Band gap, ionisation energy and electron affinity of films that contain nitrogen: calculated values

The table below lists the band gap, ionisation energy and electron affinity of 14 films that contain nitrogen. All values were calculated with PBEsol in Quantum ESPRESSO.

```
crystal          crystal structure    film  band gap (eV)  ionisation energy (eV)  electron affinity (eV)
Sc2AlIn2N5(010)               Imm2   4.5 Å           1.01                   4.264                    3.26
Al2B2PN3(010)                   Cm   4.0 Å           0.57                   5.045                    4.47
Y2ScInN4(110)                 P4mm  11.9 Å           0.94                   3.555                    2.62
MgGeN2(010)                 Pna2_1  10.0 Å           2.17                   5.524                    3.35
AlGaInN3(11-20)               P3m1   4.9 Å           0.82                   5.195                    4.38
Sc2AlN3(10-10)               P-3m1   5.3 Å           1.72                   4.851                    3.13
Ti2InN3(10-10)               P-3m1   5.3 Å           0.87                   5.557                    4.69
Sc2InN3(010)                  Immm   4.5 Å           1.43                   4.176                    2.75
B4PN3(11-20)                  P3m1   5.4 Å           1.02                   5.179                    4.16
SiGeN2O(010)                    Cc  11.3 Å           2.47                   6.642                    4.17
Al2In2AsN3(010)                 Cm   8.8 Å           0.57                   5.024                    4.45
AlBPN(11-20)                   R3m   6.3 Å           1.31                   5.268                    3.96
In3AsN2(100)                  Imm2   5.6 Å           0.57                   5.017                    4.45
InN(11-20)                wurtzite   8.8 Å           0.38                   5.388                    5.00
```

In general, the electron affinity tends to be smaller where the band gap is larger. A counterexample is provided by SiGeN2O(010) and Y2ScInN4(110). With a band gap of 2.47 eV, SiGeN2O(010) exceeds the 0.94 eV of Y2ScInN4(110) in this respect, yet its electron affinity is larger: 4.17 eV, as opposed to 2.62 eV for Y2ScInN4(110). The 8 crystals that contain indium have a mean band gap of 0.82 eV, while the remaining crystals have a mean of 1.54 eV.